Formation energy, mean nearest-neighbour distance and effective electron mass of crystals of space group R3m: Calculated Values

Calculated with r2SCAN in the unnamed plane-wave code, the formation energy, mean nearest-neighbour distance and effective electron mass of 16 crystals of space group R3m are collected in the table below.

<table>
<tr><th>crystal</th><th>formation energy (eV/atom)</th><th>mean nearest-neighbour distance (Å)</th><th>electron mass (mₑ)</th></tr>
<tr><td>AlIn4Sb5</td><td>-0.2351</td><td>2.78</td><td>0.02</td></tr>
<tr><td>Ga7As5P2</td><td>-0.4706</td><td>2.41</td><td>0.08</td></tr>
<tr><td>Be3CdTe2S2</td><td>-0.6505</td><td>2.32</td><td>0.30</td></tr>
<tr><td>Al7As5P2</td><td>-0.6601</td><td>2.42</td><td>0.32</td></tr>
<tr><td>Ti2AlPd2P</td><td>-0.6839</td><td>2.53</td><td>1.85</td></tr>
<tr><td>Zn2Cd2HgS5</td><td>-0.7392</td><td>2.43</td><td>0.14</td></tr>
<tr><td>Ti2AlNi2P</td><td>-0.7505</td><td>2.38</td><td>0.98</td></tr>
<tr><td>Zn2Cd3Se2S3</td><td>-0.8180</td><td>2.46</td><td>0.14</td></tr>
<tr><td>MgBe3Te2S2</td><td>-0.8673</td><td>2.30</td><td>0.41</td></tr>
<tr><td>Rb2IBrO6</td><td>-0.8761</td><td>2.01</td><td>0.64</td></tr>
<tr><td>Ti2AlPt2P</td><td>-1.0119</td><td>2.54</td><td>0.58</td></tr>
<tr><td>MgZn4SeS4</td><td>-1.0870</td><td>2.35</td><td>0.19</td></tr>
<tr><td>Sc2Al2InN5</td><td>-1.3212</td><td>2.16</td><td>0.52</td></tr>
<tr><td>Lu2YAlN4</td><td>-1.7414</td><td>2.29</td><td>0.25</td></tr>
<tr><td>ScZnTlO4</td><td>-2.0550</td><td>2.05</td><td>0.26</td></tr>
<tr><td>Zn2AlGaIn2O8</td><td>-2.0816</td><td>1.96</td><td>0.26</td></tr>
</table>

The effective electron mass ranges from 0.02 mₑ for AlIn4Sb5 to 1.85 mₑ for Ti2AlPd2P. Across the table, the formation energy says little about the effective electron mass. The formation energy barely differs between Zn2Cd2HgS5 (-0.7392 eV/atom) and Ti2AlNi2P (-0.7505 eV/atom), while the effective electron mass does: 0.14 mₑ against 0.98 mₑ.